Surface energy and mean nearest-neighbour distance of films with (110) faces

Below, the table shows the surface energy and mean nearest-neighbour distance of 8 films with (110) faces, as we calculate them with PET-MAD-S 1.6 in UPET 0.3.1.

| crystal | crystal structure | film | surface energy (J/m²) | mean nearest-neighbour distance (Å) |
|---|---|---|---|---|
| Nb2WMo2(110) | C2/m | 4.2 Å | 2.876 | 2.4850 |
| Ta(110) | bcc | 13.9 Å | 2.514 | 2.7898 |
| HfTiN2(110) | P4/mmm | 6.5 Å | 1.377 | 2.1352 |
| Ca4ZnO5(110) | I4/m | 10.6 Å | 1.271 | 2.1784 |
| CdF2(110) | fluorite | 9.5 Å | 0.730 | 2.2897 |
| Ac(110) | fcc | 7.8 Å | 0.679 | 3.8784 |
| LiAg(110) | CsCl type | 13.4 Å | 0.647 | 2.6938 |
| NaNO2(110) | Imm2 | 8.9 Å | 0.171 | 1.5343 |

The largest mean nearest-neighbour distance we find is that of Ac(110), 3.8784 Å, and the smallest mean nearest-neighbour distance is that of NaNO2(110), 1.5343 Å. We find no clear connection between the surface energy and the mean nearest-neighbour distance of these crystals.